### Distance to the site's neighbours, change in volume per atom and density of states near the Fermi level for a set of point defects in crystals that contain zirconium

This table holds 7 point defects in crystals that contain zirconium. For each one it gives the distance to the site's neighbours, change in volume per atom and density of states near the Fermi level, as calculated with LDA in Quantum ESPRESSO 7.5.

| crystal | crystal structure | defect | mean distance to neighbours (Å) | change in volume (%) | DOS within 0.4 eV of the Fermi level (states/eV per atom) |
|---|---|---|---|---|---|
| ZrTa5C6 | P-3m1 | 16.7% B | 2.25 | 1.37 | 0.3 |
| ZrTiN2 | R-3m | Nb-doped, cell of 28 atoms | 2.22 | -0.87 | 0.4 |
| ZrHfTiN3 | P3m1 | 5.56% F | 2.39 | 1.03 | 0.4 |
| Zr | P6/mmm | 11.1% Ti | 3.04 | -2.62 | 1.1 |
| Zr2Ni | I4/mcm | 25% Cu, +1.2% biaxial strain in the (001) plane | 2.70 | 0.07 | 1.1 |
| ZrN | rock salt | 12.5% Ru | 2.40 | 0.10 | 0.4 |
| ZrHf5N6 | P-6m2 | 16.7% B | 2.30 | 3.20 | 0.3 |

Of all crystals here, Zr with 11.1% Ti has the largest distance to the site's neighbours. Its value is 3.04 Å. The smallest distance to the site's neighbours belongs to Nb-doped ZrTiN2, with 2.22 Å. In most cases, a crystal with a higher density of states near the Fermi level also has a larger distance to the site's neighbours. This is a tendency, not a law. Among the departures from this tendency is Nb-doped ZrTiN2. Its density of states near the Fermi level of 0.4 states/eV per atom exceeds the 0.3 states/eV per atom of ZrHf5N6 with 16.7% B, whereas its distance to the site's neighbours (2.22 Å) is smaller than the 2.30 Å found for ZrHf5N6 with 16.7% B. The mean distance to the site's neighbours is 2.33 Å for the 4 crystals that contain nitrogen, and 2.66 Å for the rest.